Using GPAW with LDA, ionisation energy and minimum direct gap were calculated for 16 films with (11-20) faces. The table gives the results. All calculations start from structures relaxed with PBEsol.

```
crystal	crystal structure	film	ionisation energy (eV)	minimum direct gap (eV)
Ga2In2SbAsN2(11-20)	–	7 Å, Sb at the surface	4.61	0.44
Mg2AsCl(11-20)	R3m	10.9 Å	4.73	0.65
InBSb2(11-20)	P3m1	4.0 Å	4.96	0.71
Si3Ge(11-20)	R3m	9.7 Å, H-capped	4.71	0.93
GaTlAsP(11-20)	P3m1	8.2 Å	5.20	0.98
B4PN3(11-20)	P3m1	5.4 Å	5.24	1.03
GaAlSb2(11-20)	R3m	8.7 Å	4.76	1.04
Ge3Sn(11-20)	P3m1	8.3 Å, H-capped	4.63	1.17
BaSrPI(11-20)	R3m	4.6 Å	3.48	1.28
HgCdTe2(11-20)	P3m1	6.9 Å	5.50	1.36
AlGaAsP(11-20)	–	8 Å, P at the surface	5.58	1.38
BeGeAsP(11-20)	R3m	3.8 Å	5.64	1.39
CdHgSeS(11-20)	R3m	4.2 Å	5.81	1.44
In2CS(11-20)	R3m	3.8 Å	5.36	1.56
AlGaAsN(11-20)	R3m	3.5 Å	5.70	2.19
ZnCdTe2(11-20)	R3m	4.4 Å	5.54	2.28
```

Sorting by minimum direct gap puts the crystals roughly, but not strictly, in order of rising ionisation energy. BaSrPI(11-20) and InBSb2(11-20) go against this: BaSrPI(11-20) has the larger minimum direct gap (1.28 eV against 0.71 eV), yet its ionisation energy is lower, 3.48 eV against 4.96 eV.